# Crystals of space group P3m1 and their calculated elastic constant C44, effective electron mass and bulk modulus

Calculated values of the elastic constant C44, effective electron mass and bulk modulus for 14 crystals of space group P3m1 are summarized below. The calculations used LDA as implemented in CP2K.

| crystal | C44 (GPa) | electron mass (mₑ) | bulk modulus (GPa) |
|---|---|---|---|
| InAlN2 | 65 | 0.161 | 167 |
| ZnHgS2 | 21 | 0.056 | 72 |
| Ca2BiCl | 6 | 0.231 | 32 |
| Zn5HgS6 | 27 | 0.144 | 81 |
| MgZnSe2 | 16 | 0.116 | 58 |
| CdZnS2 | 21 | 0.132 | 72 |
| Al3As2P | 40 | 0.339 | 79 |
| Sn2Se3S | 12 | 0.255 | 39 |
| Al2InAs3 | 32 | 0.068 | 69 |
| Ga3AsP2 | 47 | 0.084 | 84 |
| Ga3InS4 | 11 | 0.165 | 38 |
| AlInP2 | 32 | 0.336 | 79 |
| CdPbI4 | 6 | 0.446 | 18 |
| AlBAsN | 73 | 0.272 | 156 |

The 5 crystals that contain aluminium have a mean elastic constant C44 of 48 GPa, the others one of 19 GPa. A higher bulk modulus is mostly accompanied by a higher elastic constant C44 in this set, though not in every case. ZnHgS2 runs against this trend. Its bulk modulus is higher than that of Al2InAs3 (72 GPa against 69 GPa), yet its elastic constant C44 is lower (21 GPa against 32 GPa).